This table lists the surface energy and mean nearest-neighbour distance of 16 films with (110) faces that contain nitrogen. All values were calculated with PET-OMat-S in UPET 0.3.1.

| crystal | crystal structure | film | surface energy (J/m²) | mean nearest-neighbour distance (Å) |
|---|---|---|---|---|
| HfTiN2(110) | P4/mmm | 4.4 Å | 1.159 | 2.1203 |
| MgHf2IN3(110) | P4/mmm | 4.5 Å | 0.397 | 2.2166 |
| AlN(110) | zinc blende | 18.6 Å | 2.281 | 1.8811 |
| Sc2InN3(110) | I4/mmm | 6.9 Å | 0.944 | 2.2208 |
| HfTiNbN3(110) | I4mm | 4.4 Å | 1.056 | 2.1162 |
| Y2ScInN4(110) | P4mm | 11.9 Å | 0.829 | 2.2851 |
| YScInN3(110) | I4mm | 7.0 Å | 0.816 | 2.2528 |
| Sc3InN4(110) | P4/mmm | 11.3 Å | 0.988 | 2.2216 |
| Zr2TiN3(110) | I4/mmm | 4.5 Å | 1.184 | 2.1442 |
| Ti2N(110) | I4_1/amd | 7.3 Å | 2.544 | 2.0032 |
| YScN2(110) | P4/mmm | 9.4 Å | 0.921 | 2.2478 |
| Hf2TiCN2(110) | I4/mmm | 8.9 Å | 1.283 | 2.1568 |
| HfCrW2N2(110) | P4mm | 8.6 Å | 1.681 | 2.0986 |
| YSc4N5(110) | C2/m | 9.1 Å | 2.289 | 2.1024 |
| BN(110) | zinc blende | 10.3 Å | 2.796 | 1.5270 |
| TiN(110) | rock salt | 4.5 Å | 2.806 | 2.0668 |

Which crystal has the largest mean nearest-neighbour distance? It is Y2ScInN4(110), at 2.2851 Å. The smallest belongs to BN(110), at 1.5270 Å. The mean nearest-neighbour distance and the surface energy tend to move in opposite directions in this table. A crystal with a larger mean nearest-neighbour distance will most often have a lower surface energy. A few may break the pattern.

Here is a case that breaks the rule. YScN2(110) has a mean nearest-neighbour distance of 2.2478 Å, MgHf2IN3(110) one of 2.2166 Å. So the mean nearest-neighbour distance is larger for YScN2(110). Its surface energy is 0.921 J/m², though, and that is higher than 0.397 J/m² for MgHf2IN3(110). Look also at Hf2TiCN2(110) and HfTiNbN3(110). Here Hf2TiCN2(110) has the larger mean nearest-neighbour distance of the two, with 2.1568 Å against 2.1162 Å. Still, its surface energy of 1.283 J/m² is higher than the 1.056 J/m² found for HfTiNbN3(110). A similar mean nearest-neighbour distance does not mean a similar surface energy. HfTiNbN3(110) and YSc4N5(110) show this. The mean nearest-neighbour distance is 2.1162 Å against 2.1024 Å, but the surface energy is 1.056 J/m² against 2.289 J/m².